Data set of mean nearest-neighbour distances for crystals of space group P3m1

Here you will find calculated values of the mean nearest-neighbour distances for 18 crystals of space group P3m1. The calculations were done with r2SCAN in VASP 6.6.1. Unlike the other columns, the mean atomic mass was not calculated but taken from the formula of each crystal.

| crystal | mean nearest-neighbour distance (Å) | mean atomic mass (u) |
|---|---|---|
| Sb8TeSe3 | 2.9029 | 111.5 |
| AgPtRu2 | 2.6683 | 126.3 |
| Hg6Se5S | 2.6528 | 135.9 |
| Cd4TeSe2S | 2.6425 | 95.9 |
| Cd4TeSeS2 | 2.6104 | 90.0 |
| Zr2HfPb3S9 | 2.5308 | 84.7 |
| Ga2In2As3P | 2.4855 | 78.1 |
| In3AsPN | 2.3917 | 77.4 |
| HfTa3Al2C2 | 2.3572 | 99.9 |
| CoNi3SiGe | 2.3231 | 56.0 |
| Y3Sc2AlN6 | 2.2999 | 39.0 |
| ZrTaC | 2.2338 | 94.7 |
| ZrTaNb2N4 | 2.2099 | 64.3 |
| SiGe2C | 2.1313 | 46.3 |
| ZrHfTiPb3O9 | 2.0800 | 72.2 |
| Si3Sn2C3 | 2.0393 | 44.7 |
| Ta3NbN4 | 1.9699 | 86.5 |
| Ti2Si3C5 | 1.9165 | 24.0 |

The largest mean nearest-neighbour distance in the table belongs to Sb8TeSe3, at 2.9029 Å. The smallest belongs to Ti2Si3C5, at 1.9165 Å. In most cases, a crystal whose mean atomic mass is higher also has a mean nearest-neighbour distance that is larger, although there are exceptions. Compare Ta3NbN4 with CoNi3SiGe. Although Ta3NbN4 has the higher mean atomic mass (86.5 u, against 56.0 u for CoNi3SiGe), its mean nearest-neighbour distance of 1.9699 Å is smaller than the 2.3231 Å of CoNi3SiGe.